The table lists the work function and net spin moment per atom of 7 sheets that contain chromium, calculated with PBE in VASP.

```
crystal     work function (eV)  net moment per atom (μB)
NbCrSe4                    5.2                      0.42
Ti2Cr2SeS5                 5.2                      0.76
V3CrCl4O4                  5.4                      0.75
CrTe2                      5.2                      0.80
CrNiBr6                    6.2                      0.26
CrMoGe2S6                  5.2                      0.55
CrReO6                     6.6                      0.03
```

- CrTe2 has the largest net spin moment per atom in the table, 0.80 μB, and CrReO6 the smallest, 0.03 μB.
- In most pairs of crystals, the one with the larger net spin moment per atom has the smaller work function.
- Compare V3CrCl4O4 with NbCrSe4: V3CrCl4O4 has the larger net spin moment per atom (0.75 μB versus 0.42 μB) but the larger work function (5.4 eV versus 5.2 eV).